Crystals that contain oxygen, Debye temperature, density, Young's modulus and linear thermal expansion coefficient at 300 K

Below are the Debye temperature, density, Young's modulus and linear thermal expansion coefficient at 300 K for 8 crystals that contain oxygen. I computed every value with PET-OMAD-S in UPET.

| crystal | structure | elastic Debye temperature (K) | density (g/cm³) | Young's modulus (GPa) | linear thermal expansion at 300 K (×10⁻⁶/K) |
|---|---|---|---|---|---|
| TiO2 | P2_1/c | 726.09 | 4.637 | 256.47 | 7.57 |
| MgSO4 | Cmcm | 612.93 | 2.996 | 124.73 | 13.52 |
| HfSnO4 | I4_1md | 436.41 | 8.121 | 197.19 | 3.35 |
| PtSnO4 | P2/m | 455.06 | 9.104 | 227.41 | 5.26 |
| KTaO3 | cubic perovskite | 584.63 | 7.033 | 297.51 | 6.81 |
| SiO2 | I-42d | 479.25 | 2.182 | 61.09 | 13.32 |
| ZnCdC2O6 | R-3 | 460.18 | 4.787 | 114.86 | 9.97 |
| KNa3O2 | Pn-3m | 270.45 | 2.380 | 27.49 | 27.60 |

The linear thermal expansion coefficient at 300 K and the density tend to move in opposite directions in this table, although a few rows break the pattern. Compare MgSO4 and SiO2. The linear thermal expansion coefficient at 300 K of MgSO4 is larger (13.52 ×10⁻⁶/K against 13.32 ×10⁻⁶/K), and still its density is higher (2.996 g/cm³ against 2.182 g/cm³). The linear thermal expansion coefficient at 300 K runs from 3.35 ×10⁻⁶/K for HfSnO4 up to 27.60 ×10⁻⁶/K for KNa3O2.